Below are calculated values of net spin moment per atom, surface energy, density of states near the Fermi level and work function for 18 films that contain cobalt. The calculations used PBEsol in the unnamed code.

| crystal | crystal structure | film | net moment per atom (μB) | surface energy (J/m²) | DOS within 0.2 eV of the Fermi level (states/eV per atom) | work function (eV) |
|---|---|---|---|---|---|---|
| FeCo2(001) | Cmcm | 4.1 Å | 2.0 | 2.4 | 1.145 | 5.1 |
| Fe5Co2Ni3(110) | P2/m | 4.3 Å | 1.9 | 2.6 | 1.023 | 4.9 |
| Fe2Co4Ni(100) | C2/m | 9.9 Å | 1.8 | 3.0 | 1.093 | 4.6 |
| Mn2Fe2Co(110) | C2/m | 11.1 Å | 1.8 | 3.2 | 1.417 | 4.4 |
| FeCo2Ni2(100) | C2/m | 3.5 Å | 1.6 | 2.9 | 1.361 | 4.7 |
| Co2NiPd(11-20) | R-3m | 3.8 Å | 1.2 | 2.4 | 1.453 | 4.6 |
| CoPd(110) | Pmmm | 6.4 Å | 1.1 | 1.9 | 1.133 | 5.2 |
| FeCoB(110) | Fmmm | 7.1 Å | 1.0 | 3.0 | 0.758 | 4.6 |
| CoNiPd(11-20) | P3m1 | 7.8 Å | 1.0 | 2.2 | 1.198 | 4.6 |
| Co3B(100) | Pnma | 7.6 Å | 0.9 | 3.2 | 0.997 | 4.8 |
| CoCu(001) | P2/m | 12.1 Å | 0.8 | 2.1 | 0.902 | 5.1 |
| CoCu3(11-20) | R-3m | 7.5 Å | 0.4 | 2.2 | 0.733 | 4.5 |
| CoRu(001) | Cmcm | 11.7 Å | 0.4 | 3.1 | 1.432 | 5.1 |
| FeCoB2(100) | I-4m2 | 5.8 Å | 0.4 | 3.6 | 0.699 | 5.0 |
| Co2Si(100) | Pnma | 9.6 Å | 0.4 | 2.8 | 1.061 | 4.5 |
| ZrTiCoSi2(100) | I-4m2 | 7.5 Å | 0.1 | 2.0 | 0.748 | 4.1 |
| TiCoGe(10-10) | P-62m | 5.3 Å | 0.1 | 2.8 | 1.112 | 3.9 |
| Co5Si3Ge2(100) | C2/m | 17.9 Å | 0.1 | 0.8 | 0.616 | 4.8 |

The surface energy ranges from 0.8 J/m² for Co5Si3Ge2(100) to 3.6 J/m² for FeCoB2(100). No clear link between surface energy and density of states near the Fermi level appears here. The mean surface energy is 3.3 J/m² for the 3 crystals that contain boron. It is 2.4 J/m² for the remaining ones.